Band gaps for a set of crystals of space group Pbca

Calculated band gaps are given for 6 crystals of space group Pbca. The calculations used PBEsol and were run in Quantum ESPRESSO. Mean atomic masses in the table are derived from the formulae, not from the calculations.

\begin{tabular}{lrr}
\hline
crystal & band gap (eV) & mean atomic mass (u) \\
\hline
GeO2 & 2.009 & 34.9 \\
SnO2 & 1.209 & 50.2 \\
CoSbS & 0.329 & 70.9 \\
WO2 & 0.000 & 71.9 \\
CdSb & 0.000 & 117.1 \\
HgSb & 0.000 & 161.2 \\
\hline
\end{tabular}

For the 3 crystals in the table that contain oxygen, the band gap averages 1.073 eV. The remaining crystals average 0.110 eV. In general, the mean atomic mass is lower where the band gap is larger. The relation is a tendency, not a rule.